Calculated values of band gaps are reported here for 9 crystals that contain oxygen. They were obtained with VASP 6.6.1 at the SCAN level. All calculations used structures that had been relaxed beforehand with PBE. The mean atomic mass requires no calculation, being determined by the composition of each crystal.

```
crystal    structure  mean atomic mass (u)  band gap (eV)
TiO2          P3_121                 26.62            3.8
NaFeO2          C2/m                 27.71            0.9
BaCaTi2O6       P4mm                 36.91            2.4
LiNi2AgO4       P2/m                 37.02            0.0
LaMg2NbO6       C2/m                 37.64            3.4
AlInO3        I4/mcm                 37.96            1.1
MoPbH2O6         R-3                 40.12            1.1
Ba2LaTaO6       Amm2                 69.05            3.1
Ba4PbO5       I4/mmm                 83.65            1.4
```

We find no consistent trend linking the mean atomic mass to the band gap among the entries listed. TiO2 shows the largest band gap of all entries, 3.8 eV. At the other end of the range lies LiNi2AgO4, with 0.0 eV.